## Crystals of space group I4mm that contain nitrogen: maximum zone-centre phonon frequency without LO shift and lattice parameter a

PET-OMAD-S calculations in UPET gave the maximum zone-centre phonon frequency without LO shift and lattice parameter a listed here for 17 crystals of space group I4mm that contain nitrogen.

| crystal | max. phonon at Γ, no LO shift (cm⁻¹) | a (Å) |
|---|---|---|
| Ti2VCN2 | 680 | 2.960 |
| ZrTiVN3 | 652 | 3.045 |
| ScAlGaN3 | 702 | 3.050 |
| Nb2VCN2 | 658 | 3.060 |
| Hf2Nb2MoN5 | 608 | 3.108 |
| ZrHfAlN3 | 645 | 3.117 |
| ZrHfTiN3 | 630 | 3.133 |
| Zr3Hf3SiN7 | 655 | 3.164 |
| Sc3GaInN5 | 700 | 3.165 |
| Zr2VCN2 | 670 | 3.167 |
| LaScGaN3 | 609 | 3.169 |
| Zr3Hf3RuN7 | 743 | 3.185 |
| Sc4GaIn2N7 | 691 | 3.188 |
| Sc3InBN5 | 1098 | 3.204 |
| YSc3InN5 | 639 | 3.257 |
| YScInN3 | 582 | 3.310 |
| YScBN3 | 1067 | 3.421 |

Across these crystals, maximum zone-centre phonon frequency without LO shift and lattice parameter a do not follow each other in any clear way. Sc3InBN5 has the highest maximum zone-centre phonon frequency without LO shift in the table, 1098 cm⁻¹, and YScInN3 the lowest maximum zone-centre phonon frequency without LO shift, 582 cm⁻¹. Some of these crystals exist only on paper, and calculations like these cannot tell whether all of them can be made.